Calculated density of states near the Fermi level and net spin moment per atom for crystals of two elements

We report the density of states near the Fermi level and net spin moment per atom of 9 crystals of two elements. All values were computed with LDA in GPAW. We used structures relaxed previously with PBEsol.

```
crystal    structure  DOS within 0.2 eV of the Fermi level (states/eV per atom)  net moment per atom (μB)
Fe7W           Im-3m                                                      0.700                       1.7
Fe3Co         P4/mmm                                                      0.732                       2.2
Co5Cu           C2/m                                                      1.022                       1.3
MnCo       CsCl type                                                      1.038                       2.0
Fe2Pb       P6_3/mmc                                                      1.108                       1.5
Co5Ni           P2/m                                                      1.121                       1.4
FePt3     Cu3Au type                                                      1.245                       1.0
TaFe2    cubic Laves                                                      1.355                       0.4
Fe3Ni     Cu3Au type                                                      1.615                       1.3
```

At 1.615 states/eV per atom, Fe3Ni shows the highest density of states near the Fermi level of the set. Fe7W shows the lowest, with 0.700 states/eV per atom. A higher density of states near the Fermi level usually goes with a smaller net spin moment per atom in this set. Fe2Pb and Co5Cu run against this trend. Fe2Pb has the higher density of states near the Fermi level (1.108 states/eV per atom against 1.022 states/eV per atom). Yet its net spin moment per atom is larger (1.5 μB against 1.3 μB).